Table of mean nearest-neighbour distance, surface energy and density of states near the Fermi level for films that contain platinum

Below are 18 films that contain platinum. For each, the table gives mean nearest-neighbour distance, surface energy and density of states near the Fermi level as calculated with LDA in VASP.

| crystal | crystal structure | film | mean nearest-neighbour distance (Å) | surface energy (J/m²) | DOS within 0.2 eV of the Fermi level (states/eV per atom) |
|---|---|---|---|---|---|
| Al5Ni2Cu2Pt(11-20) | P3m1 | 6.0 Å | 2.40 | 1.7 | 0.46 |
| InPt2As(100) | Pmn2_1 | 5.5 Å | 2.51 | 1.4 | 0.50 |
| Ni2PdPtSi2(11-20) | P3m1 | 7.7 Å | 2.32 | 1.9 | 0.51 |
| PtSn4(001) | Ccce | 12.7 Å | 2.68 | 0.9 | 0.46 |
| PtSn2(111) | fluorite | 11.3 Å | 2.73 | 0.7 | 0.41 |
| PdPt(100) | P4/nmm | 8.2 Å | 2.65 | 2.4 | 2.05 |
| PdPtSi2(010) | P2_1/m | 3.6 Å | 2.40 | 1.5 | 0.65 |
| ZrPtSi2(100) | Pmn2_1 | 4.1 Å | 2.49 | 1.6 | 0.48 |
| CdNiPt2(010) | C2/m | 5.5 Å | 2.54 | 2.1 | 1.65 |
| NiPt(11-20) | R-3m | 8.0 Å | 2.50 | 2.6 | 1.85 |
| PtBi(11-20) | NiAs type | 8.7 Å | 2.73 | 0.9 | 0.54 |
| PtIrGe2(100) | Pmn2_1 | 5.5 Å | 2.43 | 1.8 | 0.48 |
| Ni3CuPt2(001) | P2/m | 12.5 Å | 2.49 | 2.0 | 1.77 |
| PtIr(10-10) | R-3m | 6.3 Å | 2.61 | 2.6 | 1.39 |
| NiPtSi2(100) | Pmn2_1 | 7.0 Å | 2.29 | 2.0 | 0.40 |
| PtMo(001) | Pmma | 4.9 Å | 2.68 | 2.5 | 0.82 |
| LuPtBi(110) | half-Heusler | 11.5 Å | 2.77 | 1.3 | 0.20 |
| CuPtSn2(10-10) | P-3m1 | 10.6 Å | 2.61 | 1.1 | 0.47 |

The highest density of states near the Fermi level is that of PdPt(100), at 2.05 states/eV per atom. The lowest density of states near the Fermi level is that of LuPtBi(110), at 0.20 states/eV per atom. The density of states near the Fermi level follows the surface energy in most cases. A higher surface energy tends to mean a higher density of states near the Fermi level. Compare NiPtSi2(100) with PtBi(11-20). NiPtSi2(100) has the higher surface energy (2.0 J/m² against 0.9 J/m²), but its density of states near the Fermi level is lower (0.40 states/eV per atom against 0.54 states/eV per atom).